### Computed degree of spin polarisation near the Fermi level and density of states near the Fermi level of crystals of space group P-6m2 that contain germanium

Calculations with PBEsol in Quantum ESPRESSO supplied the degree of spin polarisation near the Fermi level and density of states near the Fermi level shown for the 12 crystals of space group P-6m2 that contain germanium in this table.

| crystal | degree of spin polarisation (%) | DOS within 0.2 eV of the Fermi level (states/eV per atom) |
|---|---|---|
| Mn2CoIrGe2 | 9.81 | 0.70 |
| Ti2VCo2Ge | 7.01 | 1.32 |
| CoPd2RuGe2 | 13.01 | 0.82 |
| MnGa2GeO6 | 21.90 | 0.14 |
| VPd4Ge | 38.88 | 0.96 |
| Mn2CoRuGe2 | 2.33 | 0.70 |
| Mn3Fe3Ge2 | 13.37 | 0.87 |
| Mn3Fe3GeSn | 23.76 | 0.83 |
| Mn2ZnCoGe2 | 3.31 | 0.58 |
| VPt4Ge | 33.73 | 0.90 |
| Mn2CoRhGe2 | 16.98 | 0.68 |
| VCo2Ir2Ge | 7.19 | 0.92 |

The degree of spin polarisation near the Fermi level and the density of states near the Fermi level show no clear relation in this table. The highest degree of spin polarisation near the Fermi level in the set belongs to VPd4Ge (38.88 %), and the lowest belongs to Mn2CoRuGe2 (2.33 %).